For 8 crystals that contain vanadium, the table lists formation energy and mean nearest-neighbour distance. These are calculated values, obtained with PBE in VASP 6.6.1. Just to be clear, the mean atomic masses are not computed results but are simply derived from the formulae.

| crystal | structure | formation energy (eV/atom) | mean nearest-neighbour distance (Å) | mean atomic mass (u) |
|---|---|---|---|---|
| VCu2Sn | Ama2 | 0.0771 | 2.600 | 74 |
| TaVN2 | Amm2 | -1.1322 | 2.120 | 65 |
| Hf2TiVN4 | P2/m | -1.5429 | 2.181 | 64 |
| NbVSi2 | Pmmm | -0.2976 | 2.554 | 50 |
| NbV2Mo2C5 | I4/mmm | -0.2641 | 2.086 | 45 |
| CsK2ScV2O8 | P-3m1 | -2.5951 | 2.001 | 35 |
| Li2V3MnO8 | P6_3mc | -2.2296 | 1.921 | 25 |
| VB2 | P6_3/mmc | -0.6398 | 1.878 | 24 |

The mean nearest-neighbour distance is largest for VCu2Sn, at 2.600 Å, and smallest for VB2, at 1.878 Å. Broadly, the higher the mean atomic mass, the larger the mean nearest-neighbour distance, though the rule is not strict. There are exceptions, such as TaVN2 compared with NbVSi2. The mean atomic mass is higher for TaVN2, at 65 u rather than 50 u, and yet the mean nearest-neighbour distance is smaller, at 2.120 Å rather than 2.554 Å.